**Selected crystals of space group Imm2: calculated Debye temperature and minimum optical phonon frequency**

Listed below are 9 crystals of space group Imm2 with their Debye temperature and minimum optical phonon frequency. All values were computed with PBE using GPAW.

| crystal | elastic Debye temperature (K) | min. optical phonon at Γ (cm⁻¹) |
|---|---|---|
| Al3AsP2 | 474 | 110.9 |
| In3AsP2 | 271 | 57.1 |
| Si3Ge2Sn | 388 | 63.3 |
| BeCd2Se2S | 250 | 44.4 |
| Al3SbAs2 | 342 | 75.1 |
| SiC | 981 | 307.3 |
| Si2SnC3 | 776 | 191.9 |
| ZnHg2Te3 | 155 | 24.1 |
| TaNbP2 | 472 | 157.0 |

The table shows a broad positive relation between Debye temperature and minimum optical phonon frequency: a higher Debye temperature usually accompanies a higher minimum optical phonon frequency. An exception is Al3AsP2: its Debye temperature is higher than that of TaNbP2 (474 K against 472 K), yet its minimum optical phonon frequency is lower (110.9 cm⁻¹ against 157.0 cm⁻¹). SiC has the highest minimum optical phonon frequency in the table, 307.3 cm⁻¹. The lowest is that of ZnHg2Te3, 24.1 cm⁻¹. Within the table, the 3 crystals that contain silicon show a mean minimum optical phonon frequency of 187.5 cm⁻¹, compared with 78.1 cm⁻¹ for those that do not.